Using PBEsol+D3 in SIESTA, we computed the minimum direct gap, effective hole mass and effective electron mass of 10 crystals that contain sulfur. The table summarizes what came out. Keep in mind that the geometries come from an earlier relaxation with PBE. The mean atomic mass is listed for reference only. It is taken from the formula and was not calculated.

| crystal | structure | minimum direct gap (eV) | hole mass (mₑ) | mean atomic mass (u) | electron mass (mₑ) |
|---|---|---|---|---|---|
| Cd6SeS5 | P3m1 | 0.8 | 0.35 | 76 | 0.101 |
| Zn5Te2S3 | R3m | 0.3 | 0.23 | 68 | 0.114 |
| Be3Cd3Se5S | P3m1 | 1.0 | 0.40 | 66 | 0.149 |
| Zn6SeS5 | P3m1 | 1.6 | 0.42 | 53 | 0.149 |
| Zn5CdS6 | P3m1 | 1.6 | 0.56 | 53 | 0.160 |
| MgZn4SeS4 | R3m | 1.8 | 0.57 | 49 | 0.166 |
| Na2Bi2TeS3 | Cm | 1.3 | 0.71 | 86 | 0.207 |
| Mg6SeS5 | P3m1 | 2.7 | 0.71 | 32 | 0.231 |
| Au2BiSbS4 | Cc | 1.6 | 0.65 | 107 | 0.575 |
| Lu3CuTe2S3 | P-62m | 1.4 | 0.65 | 104 | 0.604 |

In most rows, a larger effective hole mass is paired with a larger effective electron mass. Treat this as a tendency, not a rule. Na2Bi2TeS3 and Au2BiSbS4 go against this tendency. The effective hole mass of Na2Bi2TeS3 (0.71 mₑ) is larger than that of Au2BiSbS4 (0.65 mₑ), yet its effective electron mass (0.207 mₑ) is smaller than the effective electron mass of Au2BiSbS4 (0.575 mₑ).